This table lists change in volume per atom and distance to the site's neighbours for 10 point defects in crystals that contain fluorine. All values were calculated with PET-OMat-S in UPET 0.3.1.

```
crystal    crystal structure                                                               defect  change in volume (%)  mean distance to neighbours (Å)
Pt3PO4F3                  R3                                                                25% N                 -2.44                            1.802
BeF2                  P3_121                                                             5.56% Li                 -0.13                            1.817
CdSnF6                   R-3                                           Al-doped, cell of 32 atoms                 -2.00                            1.837
MgF2                P4_2/mnm  Cu-doped, −2.4% biaxial strain in the (001) plane, cell of 24 atoms                  1.19                            2.046
BaMgF4                Cmc2_1                                           Cu-doped, cell of 24 atoms                  0.32                            2.085
Cs2MgZnF6              Fm-3m                                           Cu-doped, cell of 40 atoms                  5.41                            2.249
SrCaF4                P4/mmm                                            Y-doped, cell of 24 atoms                  1.20                            2.346
PaNa3F8               I4/mmm                                           Cd-doped, cell of 24 atoms                  1.43                            2.374
NaF                rock salt                                           Ag-doped, cell of 32 atoms                  1.83                            2.456
KMgF3       cubic perovskite                                           Hg-doped, cell of 35 atoms                  0.52                            2.917
```

Where the change in volume per atom is larger, the distance to the site's neighbours is usually larger too. Cu-doped Cs2MgZnF6 and Hg-doped KMgF3 are one exception to this. The change in volume per atom of Cu-doped Cs2MgZnF6 is larger (5.41 % against 0.52 %). Its distance to the site's neighbours is smaller (2.249 Å against 2.917 Å).